**Calculated formation energy, elastic constant C11 and Young's modulus of crystals that contain carbon**

This brief records the formation energy, elastic constant C11 and Young's modulus calculated for 14 crystals that contain carbon. All values came from MACE-MPA-0 calculations run in MACE 0.3.16.

| crystal | formation energy (eV/atom) | C11 (GPa) | Young's modulus (GPa) |
|---|---|---|---|
| Co4Ni4CN (P4/mmm) | 0.15 | 371.19 | 215 |
| W2GeC (P6_3/mmc) | 0.08 | 330.08 | 220 |
| Fe4C (Pm-3m) | 0.07 | 404.40 | 270 |
| Ti2Si3C5 (R3m) | -0.17 | 338.15 | 210 |
| Mg2Sc6C (Fm-3m) | -0.19 | 74.57 | 72 |
| TaCrC2 (R-3m) | -0.25 | 465.63 | 391 |
| CeB5C (P4mm) | -0.44 | 445.09 | 267 |
| NbVC2 (P4/mmm) | -0.46 | 521.81 | 443 |
| TiNbPC (P4/mmm) | -0.55 | 367.59 | 292 |
| Ta2NbVC2N2 (P3m1) | -0.59 | 483.15 | 256 |
| Ti5AlRuC3 (R3m) | -0.72 | 340.08 | 222 |
| HfTa2NbC4 (R3m) | -0.74 | 609.37 | 524 |
| Nb4MoCN4 (P3m1) | -0.74 | 566.38 | 361 |
| HfTa2C3 (I4/mmm) | -0.81 | 645.61 | 566 |

A higher Young's modulus tended to go with a higher elastic constant C11. Against this, TiNbPC had a higher Young's modulus than Ta2NbVC2N2 (292 GPa and 256 GPa), while its elastic constant C11 was lower (367.59 GPa and 483.15 GPa).

HfTa2C3 had the highest elastic constant C11, at 645.61 GPa, and Mg2Sc6C the lowest, at 74.57 GPa. The 4 crystals that contain tantalum had a mean elastic constant C11 of 550.94 GPa. The others had a mean of 375.93 GPa.